Computed effective hole mass and effective electron mass for crystals of four elements

The effective hole mass and effective electron mass of 16 crystals of four elements were computed with SCAN. VASP 6.6.1 was used for all runs, and the table shows the results. These calculations start from structures relaxed with a different method, r2SCAN.

| crystal | hole mass (mₑ) | electron mass (mₑ) |
|---|---|---|
| AlGa5In2As8 (Cm) | 0.07 | 0.029 |
| GaIn4AsP4 (R3m) | 0.14 | 0.061 |
| Cd7Te5SeS (Cm) | 0.19 | 0.078 |
| ZnCd3Te3Se (R3m) | 0.20 | 0.080 |
| Zn7Te5SeS (Cm) | 0.23 | 0.114 |
| MgPb2TeSe2 (I4/mmm) | 0.26 | 0.195 |
| Cd4TeSe2S (P1) | 0.26 | 0.094 |
| Y2Sc2InN5 (C2/m) | 0.58 | 0.371 |
| LaLu2YO6 (P4/mmm) | 0.85 | 0.714 |
| Zn3AlInO6 (R3m) | 0.93 | 0.224 |
| NaAgH2S2 (Pm) | 0.96 | 0.300 |
| ScZn3InO6 (R3m) | 1.26 | 0.304 |
| LaZrNO2 (I2_12_12_1) | 1.26 | 0.670 |
| Si3Ge2SnN8 (Pm) | 1.38 | 0.356 |
| ZrHfSi2O8 (Amm2) | 1.49 | 0.406 |
| Zr2Si2SO7 (Cm) | 1.57 | 1.853 |

At the top of the range in effective electron mass is Zr2Si2SO7, with 1.853 mₑ. At the bottom is AlGa5In2As8, with 0.029 mₑ. In general, a larger effective electron mass goes with a larger effective hole mass. Compare LaLu2YO6 with Si3Ge2SnN8. The effective electron mass is 0.714 mₑ for LaLu2YO6 and 0.356 mₑ for Si3Ge2SnN8. The effective hole mass is 0.85 mₑ for LaLu2YO6 and 1.38 mₑ for Si3Ge2SnN8, so it is smaller for the crystal with the larger effective electron mass. Likewise, Y2Sc2InN5 and NaAgH2S2 run against the tendency. For Y2Sc2InN5, the effective electron mass is 0.371 mₑ and the effective hole mass is 0.58 mₑ. For NaAgH2S2, the values are 0.300 mₑ and 0.96 mₑ. So Y2Sc2InN5 has the larger effective electron mass but the smaller effective hole mass. The 3 crystals that contain zirconium have a mean effective electron mass of 0.976 mₑ. The others have a mean of 0.225 mₑ.